The table lists density of states near the Fermi level and defect formation energy for 19 carbon interstitials. All values were calculated with PBE in Quantum ESPRESSO 7.5.

```
crystal    crystal structure                            defect  DOS within 0.4 eV of the Fermi level (states/eV per atom)  defect formation energy (eV)
Si4GeC3                P-43m  C interstitial, cell of 33 atoms                                                      0.045                         0.955
ZrN                rock salt  C interstitial, cell of 33 atoms                                                      0.301                         4.113
ScTaC2                  R-3m  C interstitial, cell of 29 atoms                                                      0.199                         3.442
HfMoN2                 P-6m2  C interstitial, cell of 37 atoms                                                      0.297                         4.333
ZrTa2C3                 Pmmm  C interstitial, cell of 25 atoms                                                      0.279                         4.518
AgPb               CsCl type  C interstitial, cell of 33 atoms                                                      0.410                         3.991
ZrHfMo4                F-43m  C interstitial, cell of 25 atoms                                                      0.662                         1.092
WB2                 P6_3/mmc  C interstitial, cell of 49 atoms                                                      0.279                         5.061
MoGe2                 I4/mmm  C interstitial, cell of 28 atoms                                                      0.273                         3.446
Ti3NbN4               P4/mmm  C interstitial, cell of 33 atoms                                                      0.410                         5.141
TaW3N4                  Amm2  C interstitial, cell of 25 atoms                                                      0.379                         3.629
MoN                 P6_3/mmc  C interstitial, cell of 33 atoms                                                      0.413                         4.060
Hf3TiN4               I4/mmm  C interstitial, cell of 33 atoms                                                      0.327                         4.236
Zr2TaNbN4              P-6m2  C interstitial, cell of 33 atoms                                                      0.346                         4.743
Zr2HfN3                P-3m1  C interstitial, cell of 37 atoms                                                      0.313                         4.272
IrO2                  rutile  C interstitial, cell of 25 atoms                                                      0.492                         3.814
Zr3HfN4               I4/mmm  C interstitial, cell of 33 atoms                                                      0.299                         4.229
Al2Cu                   C2/m  C interstitial, cell of 37 atoms                                                      0.342                         1.409
Hf3N2                   R-3m  C interstitial, cell of 36 atoms                                                      0.317                        -1.251
```

In this table, the defect formation energy does not clearly track the density of states near the Fermi level. The density of states near the Fermi level is highest for the C interstitial in ZrHfMo4 (0.662 states/eV per atom) and lowest for the C interstitial in Si4GeC3 (0.045 states/eV per atom).

The defects are neutral. Their energies are for atoms exchanged with the pure elements.